The table lists the ionisation energy, electron affinity and minimum direct gap of 11 films that contain barium, as calculated with HSE06@PBE in GPAW 26.7.0. Relaxation of the crystal structures had been carried out with PBEsol in advance.

\begin{tabular}{lrrrrr}
\hline
crystal & crystal structure & film & ionisation energy (eV) & electron affinity (eV) & minimum direct gap (eV) \\
\hline
BaNaP(10-10) & P-62m & 6.8 Å & 2.98 & 1.895 & 1.1 \\
BaSeS3(100) & P2\_1/m & 21.7 Å & 5.27 & 3.385 & 2.0 \\
BaCl2(001) & Pnma & 14.0 Å & 7.60 & 1.166 & 6.5 \\
BaP2C(10-10) & R-3m & 4.5 Å & 4.68 & 2.727 & 2.0 \\
Ba2Ca3Cl10(001) & – & 10 Å, Ba at the surface & 6.32 & 0.994 & 5.3 \\
Ba2CaF6(11-20) & P-3m1 & 8.5 Å & 8.27 & 0.727 & 7.5 \\
Ba2ZrS4(100) & I4/mmm & 9.9 Å & 5.18 & 2.797 & 2.5 \\
BaCaTe2(110) & – & 10 Å, Ca at the surface & 5.10 & 2.666 & 2.6 \\
BaCa2S3(11-20) & P-3m1 & 6.2 Å & 4.52 & 1.984 & 2.5 \\
BaSrPI(11-20) & R3m & 6.9 Å & 3.46 & 2.059 & 1.5 \\
Ba3Cl5F(10-10) & – & 14 Å, F at the surface & 7.81 & 1.572 & 6.2 \\
\hline
\end{tabular}

- Where the ionisation energy is higher, the minimum direct gap is usually larger too.
- BaSeS3(100) does not follow this tendency. Compared with BaCaTe2(110), it has the higher ionisation energy (5.27 eV against 5.10 eV), but the smaller minimum direct gap (2.0 eV against 2.6 eV).
- The mean minimum direct gap is 6.0 eV for the 3 crystals that contain chlorine and 2.7 eV for all others in the table.
- The largest minimum direct gap in the table is found for Ba2CaF6(11-20) (7.5 eV), the smallest for BaNaP(10-10) (1.1 eV).